Here we look at 9 point defects in crystals that contain silicon. For each one the table gives change in volume per atom and distance to the site's neighbours, calculated with PBE using VASP.

\begin{tabular}{lrrrr}
\hline
crystal & crystal structure & defect & change in volume (\%) & mean distance to neighbours (Å) \\
\hline
NiSi & Pnma & 12.5\% Fe & -0.5 & 2.4844 \\
Si5GeN8 & R-3m & Al-doped, cell of 56 atoms & -0.3 & 1.9646 \\
Si13Ge & R3m & Al-doped, cell of 42 atoms & 0.6 & 2.4421 \\
LaPd2Si2 & I4/mmm & 10\% Al, +1.5\% biaxial strain in the (001) plane & 0.6 & 2.5568 \\
NiPtSi2 & Pmc2\_1 & 25\% Cu & 1.3 & 2.6065 \\
Si4GeC3 & P-43m & 25\% Al & 2.1 & 2.1433 \\
SiC & P6\_3mc & 16.7\% B & 3.4 & 2.0191 \\
SiGe3O8 & P2 & Bi-doped, cell of 24 atoms & 7.9 & 2.1799 \\
TiSiC2 & P6\_3mc & 25\% Bi & 9.7 & 2.4755 \\
\hline
\end{tabular}

Put the change in volume per atom column next to the distance to the site's neighbours column and no pattern appears. In this set there is no clear link between them. The 3 crystals that contain carbon have a mean change in volume per atom of 5.1 %. For the rest, the mean is 1.6 %.